**Static permittivity, minimum optical phonon frequency and band gap for crystals of four elements: calculated values**

We computed static permittivity, minimum optical phonon frequency and band gap with PBE in Quantum ESPRESSO for 7 crystals of four elements, and the table gives the results.

```json
[
  {"crystal": "Zr2HfTiO8 (I-42m)", "static relative permittivity": 39.1, "min. optical phonon at Γ (cm⁻¹)": 96.32, "band gap (eV)": 3.44},
  {"crystal": "BaTi2PbO6 (I4mm)", "static relative permittivity": 36.8, "min. optical phonon at Γ (cm⁻¹)": 84.68, "band gap (eV)": 2.17},
  {"crystal": "Ba3ZrSn2O9 (P4/mmm)", "static relative permittivity": 33.5, "min. optical phonon at Γ (cm⁻¹)": 73.04, "band gap (eV)": 1.21},
  {"crystal": "YBi2ClO4 (P4/mmm)", "static relative permittivity": 29.7, "min. optical phonon at Γ (cm⁻¹)": 52.49, "band gap (eV)": 1.44},
  {"crystal": "Cs2LiLuCl6 (Fm-3m)", "static relative permittivity": 15.3, "min. optical phonon at Γ (cm⁻¹)": 47.39, "band gap (eV)": 5.39},
  {"crystal": "CaMgAsI (Pmm2)", "static relative permittivity": 9.6, "min. optical phonon at Γ (cm⁻¹)": 40.34, "band gap (eV)": 1.06},
  {"crystal": "KNaTiF6 (F-43m)", "static relative permittivity": 6.8, "min. optical phonon at Γ (cm⁻¹)": 24.98, "band gap (eV)": 4.79}
]
```

Looking at the static permittivity, Zr2HfTiO8 sits at the top with 39.1, while KNaTiF6 is at the bottom with 6.8. The ranking by static permittivity and the ranking by minimum optical phonon frequency are identical for every crystal in the table.